# Static permittivity, lattice parameter a, birefringence and refractive index of crystals of space group I-42m that contain sulfur

Below are r2SCAN values of static permittivity, lattice parameter a, birefringence and refractive index for 20 crystals of space group I-42m that contain sulfur, obtained with the unnamed code.

```
crystal    static relative permittivity  a (Å)  birefringence, extraordinary less ordinary index  long-wavelength refractive index
Ca2AlAgS4                          7.13  6.018                                             -0.07                              2.06
Be2GaCuS4                          8.41  5.076                                              0.02                              2.45
LiMg2InS4                          6.83  5.692                                              0.03                              2.04
Be2InCuS4                          8.98  5.143                                              0.06                              2.47
SrLi2SnS4                          9.92  6.691                                             -0.03                              2.16
MgCu2SiS4                          8.20  5.391                                              0.09                              2.46
KNa2SbS4                          10.41  7.172                                             -0.01                              2.01
MgCd3S4                            8.23  5.823                                              0.00                              2.22
K2NaSbS4                           7.92  7.775                                              0.02                              1.97
Mg2GaAgS4                          7.32  5.738                                             -0.06                              2.18
Zn2GaAgS4                          8.85  5.553                                             -0.02                              2.42
Mg2InAgS4                          7.45  5.798                                             -0.03                              2.20
BaNa2SiS4                          9.42  7.064                                              0.06                              1.99
Be2AlCuS4                          7.83  5.054                                              0.01                              2.35
Mg2ZnHgS4                          9.26  5.691                                             -0.08                              2.25
KMg2InS4                           7.43  6.531                                             -0.03                              2.03
KMg2GaS4                           7.63  6.477                                             -0.04                              2.04
Mg2AlAgS4                          6.87  5.717                                             -0.06                              2.11
BeCd3S4                            9.07  5.633                                             -0.02                              2.33
LiMg2GaS4                          6.75  5.647                                              0.03                              2.02
```

K2NaSbS4 has the largest lattice parameter a (7.775 Å), Be2AlCuS4 the smallest (5.054 Å). Where the lattice parameter a is larger, the refractive index is usually lower.

Compared with LiMg2GaS4, SrLi2SnS4 has a larger lattice parameter a, 6.691 Å against 5.647 Å, but a higher refractive index, 2.16 against 2.02. Along Mg2AlAgS4 5.717 Å, Mg2GaAgS4 5.738 Å, Mg2InAgS4 5.798 Å, each step down the group increases the lattice parameter a.